# Crystals of space group R32, calculated degree of spin polarisation near the Fermi level and maximum atomic spin moment

Below are degree of spin polarisation near the Fermi level and maximum atomic spin moment of 6 crystals of space group R32. All values were calculated with SCAN in VASP 6.6.1. Atomic positions and cells were first relaxed with PBEsol.

```
crystal    degree of spin polarisation (%)  max. spin moment of an atom (μB)
LaFe2BiO6                             35.3                               3.8
LaFe2PbO6                             20.0                               3.5
Co5Pd                                 65.3                               1.9
VAlO3                                100.0                               1.9
TiAl2BiO6                            100.0                               1.0
LaFe2SbO6                             34.3                               3.8
```

Where the maximum atomic spin moment is larger, the degree of spin polarisation near the Fermi level is usually lower. The trend fails for LaFe2BiO6 against LaFe2PbO6. Maximum atomic spin moment: 3.8 μB and 3.5 μB. Degree of spin polarisation near the Fermi level: 35.3 % and 20.0 %. So LaFe2BiO6 has the larger maximum atomic spin moment, yet its degree of spin polarisation near the Fermi level is higher. Split by whether they contain lanthanum, the crystals give mean degree of spin polarisation near the Fermi level values of 29.9 % (3 crystals) and 88.4 % (the rest).